These are my PBEsol results from VASP for 14 crystals that contain iridium, listing the formation energy, volume per atom and density of states near the Fermi level of each.

```
crystal        structure  formation energy (eV/atom)  volume per atom (Å³)  DOS within 0.2 eV of the Fermi level (states/eV per atom)
Al2CuIr             Cmme                     -0.6702                  13.3                                                      0.080
InCuAgIr            Pmmm                      0.0452                  15.4                                                      0.275
NiPtIr2Si4          Amm2                     -0.6169                  13.1                                                      0.281
PtIrGe      half-Heusler                     -0.2533                  15.9                                                      0.313
CoNi2IrSi4            Pm                     -0.6337                  12.4                                                      0.360
Al2Cd4CuIr           R3m                      0.0297                  19.1                                                      0.375
CoIrRuSi6           P3m1                     -0.4768                  14.1                                                      0.377
Al4Ni2RhIr          Pmm2                     -0.8335                  12.6                                                      0.401
HfNiIrSi2           Cccm                     -0.8500                  14.2                                                      0.407
TaIr2W            P4/mmm                     -0.4446                  15.2                                                      0.628
BaSrIr2O6         P4/mmm                     -1.5816                  12.7                                                      0.811
Ti4FeNiIr2          R-3m                     -0.6639                  13.8                                                      0.814
Zr2Ir             I4/mcm                     -0.6754                  19.7                                                      1.176
IrW            CsCl type                      0.4127                  15.2                                                      1.613
```

As far as I can tell, the density of states near the Fermi level doesn't follow the formation energy here, in either direction.

I should add that a calculation like this does not show whether all of these crystals can be made, and some exist only on paper.